Crystals that contain hydrogen and their Poisson's ratio, transverse speed of sound, volume per atom and elastic constant C11

Let's start with the table. It has 8 crystals that contain hydrogen, and the Poisson's ratio, transverse speed of sound, volume per atom and elastic constant C11 for each come from calculations with PBEsol in Quantum ESPRESSO.

```
crystal         structure  Poisson's ratio  transverse speed of sound (km/s)  volume per atom (Å³)  C11 (GPa)
BeH2               rutile            0.189                             7.870                   5.6        132
MgH2               rutile            0.239                             4.737                  10.0         69
SrAl2H2             P-3m1            0.153                             3.667                  15.9        127
Sr2RuH6             Fm-3m            0.237                             2.752                  11.8        107
KH              rock salt            0.203                             2.725                  21.7         34
LiPbH3   cubic perovskite            0.280                             1.864                  10.4         64
KHBr2              I4/mcm            0.270                             1.544                  26.9         27
CsH             rock salt            0.202                             1.433                  30.3         26
```

Among these crystals, BeH2 has the highest elastic constant C11, 132 GPa, while CsH has the lowest, 26 GPa. There's a tendency here. Where the elastic constant C11 is higher, the transverse speed of sound is usually higher as well. Against the trend, SrAl2H2 has a higher elastic constant C11 than MgH2, 127 GPa against 69 GPa, and a transverse speed of sound that is lower, 3.667 km/s against 4.737 km/s.